# Computed elastic constant C12, mean nearest-neighbour distance and band gap across crystals that contain lithium

Calculations with AM05 in Quantum ESPRESSO gave the elastic constant C12, mean nearest-neighbour distance and band gap shown here. The set covers 7 crystals that contain lithium. The mean atomic mass was not computed in these runs. It is set by the composition.

```json
[
  {"crystal": "CaLiP", "structure": "P-62m", "mean atomic mass (u)": 26, "C12 (GPa)": 22.44, "mean nearest-neighbour distance (Å)": 2.743, "band gap (eV)": 1.29},
  {"crystal": "LiAg", "structure": "CsCl type", "mean atomic mass (u)": 57, "C12 (GPa)": 45.79, "mean nearest-neighbour distance (Å)": 2.697, "band gap (eV)": 0.00},
  {"crystal": "Li2AlPd", "structure": "F-43m", "mean atomic mass (u)": 37, "C12 (GPa)": 62.91, "mean nearest-neighbour distance (Å)": 2.616, "band gap (eV)": 0.00},
  {"crystal": "Li2AlPt", "structure": "F-43m", "mean atomic mass (u)": 59, "C12 (GPa)": 77.45, "mean nearest-neighbour distance (Å)": 2.595, "band gap (eV)": 0.00},
  {"crystal": "LiYRhSb", "structure": "F-43m", "mean atomic mass (u)": 80, "C12 (GPa)": 78.05, "mean nearest-neighbour distance (Å)": 2.842, "band gap (eV)": 0.85},
  {"crystal": "LiScRhSb", "structure": "F-43m", "mean atomic mass (u)": 69, "C12 (GPa)": 92.20, "mean nearest-neighbour distance (Å)": 2.754, "band gap (eV)": 0.96},
  {"crystal": "LiPt", "structure": "CsCl type", "mean atomic mass (u)": 101, "C12 (GPa)": 100.14, "mean nearest-neighbour distance (Å)": 2.515, "band gap (eV)": 0.00}
]
```

A higher elastic constant C12 usually goes with a higher mean atomic mass in this table. The trend fails for Li2AlPd against LiAg. Elastic constant C12: 62.91 GPa and 45.79 GPa. Mean atomic mass: 37 u and 57 u. The mean atomic mass of Li2AlPd is lower despite the higher elastic constant C12. The elastic constant C12 spans from 22.44 GPa for CaLiP to 100.14 GPa for LiPt.